Calculations were carried out with GPAW at the PBE+D3(BJ) level for 8 crystals of space group P4mm that contain bromine. The lattice parameter a and band gap obtained are listed below.

| crystal | a (Å) | band gap (eV) |
|---|---|---|
| Fe2PBr | 3.497 | 0.00 |
| AgSbBr2F2 | 3.877 | 0.00 |
| Ba2GaAuBr8 | 5.180 | 0.00 |
| ScCuBr2F2 | 3.643 | 0.00 |
| Sb2IBrO2 | 3.847 | 1.24 |
| ZrCdBr2O2 | 3.674 | 1.42 |
| ZrPbBr2O2 | 3.753 | 1.86 |
| SrZrBr2O2 | 3.763 | 2.14 |

The extremes of the lattice parameter a are given by Ba2GaAuBr8 with 5.180 Å at the upper end and by Fe2PBr with 3.497 Å at the lower end. The band gap and the lattice parameter a appear to be unrelated within this set.